Values of maximum zone-centre phonon frequency without LO shift, volume per atom, Young's modulus and formation energy for 20 crystals that contain selenium are given below. They were calculated with VASP 6.6.1 at the PBEsol level.

```
crystal      structure  max. phonon at Γ, no LO shift (cm⁻¹)  volume per atom (Å³)  Young's modulus (GPa)  formation energy (eV/atom)
TaAu3Te2Se2       Cmm2                                 242.8                 28.34                     45                     −0.2401
PdPtSe2S2       P2_1/c                                 406.2                 20.91                     54                     −0.2935
CdPb3Te2Se2        R3m                                 140.6                 29.16                     55                     −0.4200
MgHg3Se4            Pm                                 271.6                 28.30                     37                     −0.4391
InSe         rock salt                                 100.0                 24.51                     42                     −0.4406
Ru2SnSeS2           Pc                                 454.4                 17.41                    201                     −0.4422
Zn4Te3Se         P-4m2                                 209.4                 26.50                     64                     −0.4510
Cd3SnSe4        P4/mmm                                 161.7                 23.28                     76                     −0.4635
MgCd5Te4Se2       P3m1                                 270.1                 32.02                     36                     −0.4966
NaAsSe2            R3m                                 231.2                 22.92                     59                     −0.5073
Na2Sb2TeSe3         Pm                                 187.1                 26.68                     53                     −0.5738
MgZn3Te2Se2       P3m1                                 321.9                 26.22                     53                     −0.5872
Be2Cd3Se4S       I-4m2                                 502.4                 22.55                     61                     −0.6064
Cs4SeS4          P-43m                                 280.4                 36.76                     17                     −0.7374
Cs2HgSe        Heusler                                  79.8                 37.80                     21                     −0.7663
Zn3BeSeS3          R3m                                 591.1                 18.74                     94                     −0.7923
Mg3TeSe2         I-4m2                                 306.0                 28.40                     37                     −1.0693
Mg5Se4S           Immm                                 312.1                 19.64                    113                     −1.3027
BaSe         rock salt                                 107.9                 35.59                     58                     −2.0318
SrCa2Se3         P-3m1                                 250.2                 26.81                     80                     −2.0445
```

The Young's modulus and the volume per atom tend to move in opposite directions in this table. An exception: SrCa2Se3 has a higher Young's modulus than PdPtSe2S2 (80 GPa against 54 GPa), yet its volume per atom of 26.81 Å³ is larger than the 20.91 Å³ of PdPtSe2S2.

Some of these crystals exist only on paper. Calculations like these cannot show whether all of them can be made.